For 11 films with (110) faces that contain nitrogen, the density of states near the Fermi level and surface energy were computed at the PBEsol level in Quantum ESPRESSO and are listed here.

| crystal | crystal structure | film | DOS within 0.2 eV of the Fermi level (states/eV per atom) | surface energy (J/m²) |
|---|---|---|---|---|
| Ti2CN(110) | P4/mmm | 10.6 Å | 0.32 | 1.7 |
| YSc4N5(110) | I4/mmm | 9.1 Å | 0.02 | 1.2 |
| HfTiN2(110) | P4/mmm | 4.4 Å | 0.53 | 1.6 |
| ZrTi3CrN5(110) | I4mm | 8.6 Å | 0.38 | 1.3 |
| Ti3Nb2N5(110) | I4/mmm | 4.3 Å | 0.61 | 1.4 |
| Nb2CN(110) | P4/mmm | 8.8 Å | 0.50 | 1.6 |
| Ti4CN3(110) | P4/mmm | 10.6 Å | 0.44 | 1.6 |
| ZrHf2CN2(110) | I4mm | 4.5 Å | 0.42 | 1.9 |
| HfTiNbN3(110) | I4mm | 6.6 Å | 0.46 | 1.6 |
| ZrTi3N4(110) | P4/mmm | 4.3 Å | 0.46 | 1.5 |
| Ta3Mo3N4(110) | P4mm | 8.5 Å | 0.58 | 2.3 |

The density of states near the Fermi level was highest for Ti3Nb2N5(110) (0.61 states/eV per atom) and lowest for YSc4N5(110) (0.02 states/eV per atom). In this table, the density of states near the Fermi level and the surface energy showed no clear relation to each other.